Calculations with PBE in VASP 6.6.1 supply the band gap and lattice parameter a of 8 crystals of space group Fddd that contain sulfur, which the following table sets side by side.

| crystal | band gap (eV) | a (Å) |
|---|---|---|
| Rb2Pd3S4 | 1.25 | 6.22 |
| K2AgSbS4 | 1.51 | 6.46 |
| K2NbAgS4 | 2.16 | 5.94 |
| Na2SO4 | 4.95 | 5.93 |
| K2VAgS4 | 1.31 | 5.81 |
| Ag2SO4 | 1.22 | 5.66 |
| LiAuS | 1.58 | 9.01 |
| K2TaAgS4 | 2.49 | 5.97 |

The lattice parameter a ranges from 5.66 Å for Ag2SO4 up to 9.01 Å for LiAuS. The lattice parameters a scatter without a clear trend when we order the crystals by band gap. Swapping one element for its heavier neighbour in the same group raises the lattice parameter a each time: K2VAgS4 5.81 Å, K2NbAgS4 5.94 Å, K2TaAgS4 5.97 Å. On average, the lattice parameter a comes to 5.97 Å for the 5 crystals that contain silver and to 7.05 Å for the rest. Band gaps from PBE usually come out smaller than measured ones.